# Table of volume per atom, Fermi velocity and formation energy for crystals that contain sulfur

We use Quantum ESPRESSO to calculate, with rev-vdW-DF2, the volume per atom, Fermi velocity and formation energy of 9 crystals that contain sulfur. The table collects the results. The column of mean atomic mass needs no calculation. We read it off the formula.

```
crystal           mean atomic mass (u)  volume per atom (Å³)  mean Fermi velocity (×10⁵ m/s)  formation energy (eV/atom)
HS (rock salt)                      17                   9.6                            8.63                       1.012
HS (wurtzite)                       17                  13.2                            6.16                       0.232
HS (zinc blende)                    17                  10.6                            6.48                       0.731
NbS2 (R3m)                          52                  19.3                            2.24                      -1.210
AsS (rock salt)                     53                  19.2                           11.64                       0.084
TaS2 (R-3m)                         82                  19.6                            5.19                      -1.179
WS2 (R-3m)                          83                  17.7                            4.53                      -0.690
BePbTeS (R3m)                       94                  23.2                           11.46                      -0.528
HgS (rock salt)                    116                  21.1                            5.55                      -0.109
```

AsS has the highest Fermi velocity in the table, 11.64 ×10⁵ m/s, and NbS2 has the lowest Fermi velocity, 2.24 ×10⁵ m/s. Where the Fermi velocity is higher, the formation energy tends to be higher too. The tendency fails for BePbTeS against HS (wurtzite): the Fermi velocity of BePbTeS is higher (11.46 ×10⁵ m/s versus 6.16 ×10⁵ m/s), and still its formation energy is lower (-0.528 eV/atom versus 0.232 eV/atom).